The ionisation energy, band gap and electron affinity of films that contain carbon

We computed the ionisation energy, band gap and electron affinity of 13 films that contain carbon at the PBE0@PBE level in GPAW, and the table gathers the values. The crystal structures had been relaxed with r2SCAN before these calculations.

```
crystal          crystal structure             film  ionisation energy (eV)  band gap (eV)  electron affinity (eV)
BaMgC2O6(11-20)               R-3m            5.0 Å                    8.25           6.52                    1.73
CsCSN(100)                    Pnma            7.9 Å                    6.56           5.76                    0.79
CaCN2(11-20)                  R-3m            3.7 Å                    6.53           5.30                    1.23
Li2CN2(100)                 I4/mmm            5.5 Å                    6.02           5.05                    0.97
Rb2CO3(10-11)             P6_3/mcm            6.1 Å                    4.93           4.48                    0.45
CaCd2C3N6(010)                C2/m           10.7 Å                    6.50           4.46                    2.04
SiC(110)               zinc blende  6.2 Å, H-capped                    6.13           4.10                    2.03
CaC2(010)                     C2/c            6.1 Å                    6.21           4.09                    2.12
SnC(110)               zinc blende  8.9 Å, H-capped                    5.30           3.17                    2.13
Cs2PtC2(11-20)               P-3m1           11.5 Å                    2.98           2.27                    0.71
HfSiC2(11-20)                  R3m            9.8 Å                    4.51           2.19                    2.32
ZrSiC2(11-20)                  R3m            9.9 Å                    4.34           2.15                    2.19
Ba2Li2CS(11-20)              P-6m2            8.3 Å                    2.93           1.00                    1.93
```

At the top end of the band gap values sits BaMgC2O6(11-20) with 6.52 eV. At the bottom end is Ba2Li2CS(11-20) with 1.00 eV. Crystals with a larger band gap mostly show a higher ionisation energy too, although not every pair need follow this. The trend does not hold for Rb2CO3(10-11) and CaC2(010). Although the band gap of Rb2CO3(10-11) is larger (4.48 eV versus 4.09 eV), its ionisation energy (4.93 eV) is lower than that of CaC2(010) (6.21 eV). Splitting the table, we find a mean band gap of 5.14 eV for the 4 crystals that contain nitrogen and of 3.33 eV for all others.